# Computed band gaps for a set of crystals of space group R32

We report the band gaps of 13 crystals of space group R32, calculated at the HSE06@PBE level with GPAW. All structures had been optimised with PBE before the present calculations. The column for mean atomic mass is taken from the formula and is not a result of the calculations.

| crystal | mean atomic mass (u) | band gap (eV) |
|---|---|---|
| GaInS3 | 56 | 0.99 |
| GeSnO3 | 48 | 1.41 |
| SrZrAl2O6 | 33 | 5.41 |
| NaLiNb2O6 | 31 | 4.18 |
| Sr2SiCO6 | 31 | 5.13 |
| MgAl2SnO6 | 29 | 3.05 |
| MgGeO3 | 29 | 4.43 |
| AlGaO3 | 29 | 5.48 |
| MgZrAl2O6 | 27 | 5.61 |
| Al5GaN6 | 24 | 3.99 |
| Ca2SiCO6 | 22 | 5.59 |
| MgSiO3 | 20 | 6.79 |
| Mg2SiCO6 | 18 | 6.14 |

The mean atomic mass and the band gap broadly move in opposite directions: where the former is higher, the latter is usually smaller. One exception is SrZrAl2O6 relative to MgAl2SnO6. The mean atomic mass is 33 u for SrZrAl2O6 and 29 u for MgAl2SnO6, but the band gap of SrZrAl2O6, 5.41 eV, is larger than the 3.05 eV of MgAl2SnO6.